## Calculated Young's modulus and volume per atom of crystals of space group P31m

Listed below are the calculated Young's modulus and volume per atom of 17 crystals of space group P31m. The calculations were done with PET-MAD-S 1.6 in UPET 0.3.1.

\begin{tabular}{lrr}
\hline
crystal & Young's modulus (GPa) & volume per atom (Å³) \\
\hline
Mg3Cd3Te2SeS3 & 43.6 & 27.9 \\
Mg3TeS2 & 47.1 & 25.9 \\
ScAl2Ga3As6 & 73.7 & 23.9 \\
Al6Sb3As2P & 82.7 & 25.7 \\
Al6Sb3AsP2 & 84.0 & 25.3 \\
Al6Sb2As3P & 91.0 & 24.6 \\
AlGa5As6 & 100.0 & 22.9 \\
Si2GeSn & 100.2 & 24.2 \\
Ta2NbV3N6 & 129.4 & 11.8 \\
ScIn5N6 & 140.2 & 15.4 \\
Si6Ge5C & 152.9 & 19.0 \\
ScAl2In3N6 & 187.3 & 13.5 \\
HfSn5C6 & 190.7 & 16.1 \\
AlGa3In2N6 & 230.7 & 12.5 \\
Al9GaIn2N12 & 267.9 & 11.3 \\
AlB5P5N & 314.5 & 11.8 \\
InB5N6 & 572.1 & 7.1 \\
\hline
\end{tabular}

Looking down the table, one sees that the volume per atom mostly runs opposite to the Young's modulus: crystals with a higher Young's modulus usually have a smaller volume per atom. The trend does not hold for HfSn5C6 and Ta2NbV3N6. Although HfSn5C6 has the higher Young's modulus of the two (190.7 GPa against 129.4 GPa), its volume per atom is larger than that of Ta2NbV3N6 (16.1 Å³ against 11.8 Å³). Al6Sb3AsP2 and ScAl2Ga3As6 are likewise an exception, since Al6Sb3AsP2 has the higher Young's modulus, 84.0 GPa compared with 73.7 GPa, but a volume per atom that is larger: 25.3 Å³ compared with 23.9 Å³.